### Computed values for gallium-doped crystals: distance to the site's neighbours and change in volume per atom

Using SevenNet-l3i5 as implemented in SevenNet 0.13.0, the distance to the site's neighbours and change in volume per atom were computed for 11 gallium-doped crystals. The table summarizes these values.

| crystal | crystal structure | defect | mean distance to neighbours (Å) | change in volume (%) |
|---|---|---|---|---|
| TiSiO4 | F-43m | Ga-doped, cell of 24 atoms | 1.81 | -0.39 |
| SiO2 | P3_221 | Ga-doped, cell of 27 atoms | 1.83 | 3.13 |
| MgZn2O3 | P3m1 | Ga-doped, cell of 36 atoms | 1.91 | 0.24 |
| MgCoGeO4 | Imma | Ga-doped, cell of 28 atoms | 2.02 | -0.55 |
| Ba2HfTiO6 | Fm-3m | Ga-doped, cell of 40 atoms | 2.09 | -1.01 |
| FeCo3B4 | Pm | Ga-doped, cell of 32 atoms | 2.25 | 2.14 |
| In6As5P | P3m1 | Ga-doped, cell of 48 atoms | 2.52 | -0.88 |
| CoNiSi4 | Pmmn | Ga-doped, cell of 24 atoms | 2.58 | 1.05 |
| NiCu6Pt | P4/mmm | Ga-doped, cell of 32 atoms | 2.59 | 0.57 |
| ZnCd3Te4 | P-43m | Ga-doped, cell of 32 atoms | 2.71 | 0.28 |
| Zr2Au | I4/mmm | Ga-doped, cell of 27 atoms | 3.11 | -0.37 |

Among the crystals in the table, Ga-doped Zr2Au has the largest distance to the site's neighbours, at 3.11 Å, and Ga-doped TiSiO4 the smallest, at 1.81 Å. Sorting the crystals by change in volume per atom reveals no consistent pattern in their distance to the site's neighbours. Of the crystals listed, 5 contain oxygen. Their mean distance to the site's neighbours is 1.93 Å, while the mean for all others is 2.63 Å.